## Results for crystals of three elements: minimum direct gaps

We consider 13 crystals of three elements. Their minimum direct gaps were computed in GPAW 26.7.0 at the PBEsol level and are listed below. A prior relaxation with PBE provided the crystal structures. One column differs in kind. The mean atomic mass follows from the formula and is not a calculated result.

| crystal | mean atomic mass (u) | minimum direct gap (eV) |
|---|---|---|
| BaAg2Se2 (P-3m1) | 102.2 | 0.42 |
| In2HgS4 (P-42m) | 79.8 | 0.96 |
| LaLuO3 (P-3m1) | 72.4 | 3.17 |
| LuTaO4 (P-4m2) | 70.0 | 2.59 |
| PbZrO3 (Amm2) | 69.3 | 2.79 |
| YAgO2 (P6_3/mmc) | 57.2 | 2.67 |
| AlBiO3 (R3c) | 56.8 | 2.92 |
| LuNbO4 (P2/c) | 55.3 | 3.51 |
| ZrSn3O8 (P-4m2) | 47.9 | 1.93 |
| CaSeO4 (I4_1/a) | 30.5 | 3.28 |
| K2HCl (P4/mbm) | 28.7 | 3.70 |
| TiSiO4 (R-3m) | 23.3 | 3.23 |
| Li6ZnO4 (P4_2/nmc) | 15.5 | 3.49 |

The mean atomic mass and the minimum direct gap tend to move in opposite directions. Where the mean atomic mass is higher, the minimum direct gap is mostly smaller. Not every pair follows this. LaLuO3 has a mean atomic mass of 72.4 u, and ZrSn3O8 one of 47.9 u. The minimum direct gap of LaLuO3 is larger, however, at 3.17 eV compared with 1.93 eV. LuNbO4 is a further exception. Its mean atomic mass is higher than that of TiSiO4, 55.3 u against 23.3 u. Yet its minimum direct gap is larger, 3.51 eV against 3.23 eV. Of all entries, K2HCl has the largest minimum direct gap (3.70 eV). At the other end stands BaAg2Se2, with 0.42 eV. The 10 crystals that contain oxygen have a mean minimum direct gap of 2.96 eV. For the others, the mean is 1.69 eV.